A table of density of states near the Fermi level and work function for films with (10-10) faces

In this example we consider 6 films with (10-10) faces. For each of them the density of states near the Fermi level and work function were calculated at the AM05 level using SIESTA, and the results are collected in the following table. It should be mentioned that the crystal structures were taken from an earlier relaxation with PBE.

```
crystal            crystal structure    film  DOS within 0.2 eV of the Fermi level (states/eV per atom)  work function (eV)
FePd(10-10)                     R-3m   6.3 Å                                                        0.9                4.57
NbReSi(10-10)                  P-62m  11.9 Å                                                        0.5                4.20
Li2Ga4PtRh(10-10)               R-3m   3.8 Å                                                        0.6                3.41
TaN(10-10)                     P-62m  15.1 Å                                                        0.4                3.38
YRe2(10-10)                 P6_3/mmc   4.7 Å                                                        0.9                2.40
Ti2CN(10-10)                   P-3m1   7.8 Å                                                        0.6                2.36
```

The crystals YRe2(10-10) and Ti2CN(10-10) agree closely in work function (2.40 eV against 2.36 eV) but differ markedly in density of states near the Fermi level (0.9 states/eV per atom against 0.6 states/eV per atom). Knowing the work function of a crystal in this table does not allow a reliable guess at its density of states near the Fermi level.